The table lists maximum gap near the Fermi level and change in volume per atom for 16 point defects in crystals that contain oxygen, calculated with PBE in VASP.

| crystal | crystal structure | defect | max. gap near the Fermi level (eV) | change in volume (%) |
|---|---|---|---|---|
| AlInCu2O4 | C2/m | 25% Pd | 0.240 | 1.1 |
| WO3 | Im-3 | 12.5% Nb | 0.520 | 1.1 |
| Mn3Cd2O8 | P6_3mc | F-doped, cell of 26 atoms | 0.614 | 1.4 |
| MgZnO2 | Pm | 12.5% N | 0.735 | 1.4 |
| Ti2GaCuO6 | R3 | In-doped, cell of 40 atoms | 0.951 | 2.6 |
| Al2Ga2GeO8 | C2/m | N-doped, cell of 26 atoms | 1.556 | 0.9 |
| Ga2O3 | R-3c | In-doped, cell of 40 atoms | 2.171 | 1.9 |
| TiO2 | I4_1/amd | F-doped, cell of 30 atoms | 2.235 | 0.7 |
| LaAgO2 | R-3m | Hf-doped, cell of 28 atoms | 2.435 | -3.3 |
| Mg2ZnO3 | P-3m1 | S-doped, cell of 54 atoms | 2.447 | 3.2 |
| BaTiO3 | R3m | Cs-doped, −1.6% biaxial strain in the (0001) plane, cell of 35 atoms | 2.526 | 0.6 |
| TiSi2O6 | C222 | Bi-doped, cell of 36 atoms | 2.905 | 2.2 |
| NaLi7O4 | P-43m | Ag-doped, cell of 48 atoms | 3.408 | 1.2 |
| LaYO3 | P-3m1 | Ba-doped, cell of 30 atoms | 3.670 | 3.4 |
| Si3GeO8 | P2/m | Al-doped, cell of 48 atoms | 3.822 | -0.3 |
| BeO | wurtzite | 4.17% Li, +2.4% biaxial strain in the (0001) plane | 6.933 | 0.3 |

In this set of crystals, maximum gap near the Fermi level shows no clear dependence on change in volume per atom. Of all entries, Ba-doped LaYO3 has the largest change in volume per atom, 3.4 %, and Hf-doped LaAgO2 the smallest, -3.3 %.